Listed here are 9 crystals of three elements with their elastic constant C11, estimated Vickers hardness and volume per atom, each obtained from a PBEsol calculation in ABINIT.

| crystal | C11 (GPa) | estimated Vickers hardness (GPa) | volume per atom (Å³) |
|---|---|---|---|
| In2BP3 (I-4m2) | 141.35 | 6.14 | 20.08 |
| In6SbP5 (P3m1) | 98.74 | 4.13 | 26.85 |
| Al4Sb3As (P-43m) | 86.01 | 4.69 | 27.52 |
| GaAlSb2 (I-42d) | 81.04 | 4.56 | 28.88 |
| B2PN (P3m1) | 467.32 | 29.17 | 8.69 |
| Ga2SbAs (P-4m2) | 110.31 | 5.30 | 25.56 |
| Ga2SbP (P-4m2) | 125.66 | 5.95 | 24.09 |
| Ga3InSb4 (P-4m2) | 85.91 | 3.90 | 30.08 |
| Ga2InN3 (I-4m2) | 307.52 | 12.46 | 12.67 |

The highest elastic constant C11 in the table belongs to B2PN, at 467.32 GPa, and the lowest to GaAlSb2, at 81.04 GPa. As a rule, a larger volume per atom goes along with a lower elastic constant C11 in this table. For Ga3InSb4 and GaAlSb2, things go the other way: Ga3InSb4 leads in volume per atom with 30.08 Å³ against 28.88 Å³, but its elastic constant C11 is higher, at 85.91 GPa compared with 81.04 GPa.